### Computed electron affinity and band gap of films that contain silicon

13 films that contain silicon, each with its electron affinity and band gap. The numbers come from my HSE06@PBE calculations in GPAW 26.7.0. Structural relaxation was done separately, with PBEsol.

```
crystal          crystal structure                     film  electron affinity (eV)  band gap (eV)
Si2GeN4(100)                P2_1/m                   13.5 Å                     5.1          2.681
Mg2HgSi3N6(110)                  –  10 Å, Hg at the surface                     3.1          3.365
BeSiP2(11-20)                  R3m                   10.8 Å                     4.9          0.831
MgSiO3(100)                   C2/m                    6.2 Å                     2.4          6.705
ZnSiS3(010)                     Cc                   11.1 Å                     3.9          2.789
CsRbSiI5Br(010)               Imm2                    4.0 Å                     4.2          1.853
ZnSiN2(11-20)                 P3m1                    4.6 Å                     4.0          2.533
SiC(110)               zinc blende          7.7 Å, H-capped                     2.7          3.028
Si2Ge(11-20)                 P-3m1          5.8 Å, H-capped                     3.0          2.114
Si2As2O(010)                Cmc2_1                   12.6 Å                     4.2          1.136
Si2CN4(100)                   Aea2                   11.0 Å                     2.3          5.141
GeSiC2(11-20)                  R3m          6.3 Å, H-capped                     2.0          3.498
Si2Sn(11-20)                  P3m1          6.2 Å, H-capped                     3.1          2.062
```

Where the band gap is larger, the electron affinity is mostly smaller. One exception: Si2GeN4(100) has a larger band gap than Si2Sn(11-20), 2.681 eV against 2.062 eV, but its electron affinity is larger, 5.1 eV against 3.1 eV. I see one more departure in ZnSiS3(010) and Si2Ge(11-20). Although ZnSiS3(010) has the larger band gap at 2.789 eV (Si2Ge(11-20): 2.114 eV), the electron affinity of ZnSiS3(010) is larger, at 3.9 eV compared with 3.0 eV for Si2Ge(11-20).